This table holds Debye temperature and minimum optical phonon frequency for 9 crystals of space group Pmn2_1, each obtained from PET-MAD-S 1.6 calculations run in UPET 0.3.1.

```
crystal   elastic Debye temperature (K)  min. optical phonon at Γ (cm⁻¹)
CdPbSe2                          134.00                            29.06
CuAg2Sn                          200.47                            67.42
CuAgPdSn                         205.20                            49.57
IrTeSe                           254.69                            85.52
CuInS2                           260.71                            50.70
BaSrF4                           280.48                            50.01
TiPtGe2                          306.20                            71.05
Li3BiO4                          359.02                            70.72
Hf2SiC                           388.59                            89.73
```

The Debye temperature and the minimum optical phonon frequency tend to increase together across the table. BaSrF4 and CuAg2Sn go against this: BaSrF4 has the higher Debye temperature (280.48 K against 200.47 K), yet its minimum optical phonon frequency is lower, 50.01 cm⁻¹ against 67.42 cm⁻¹.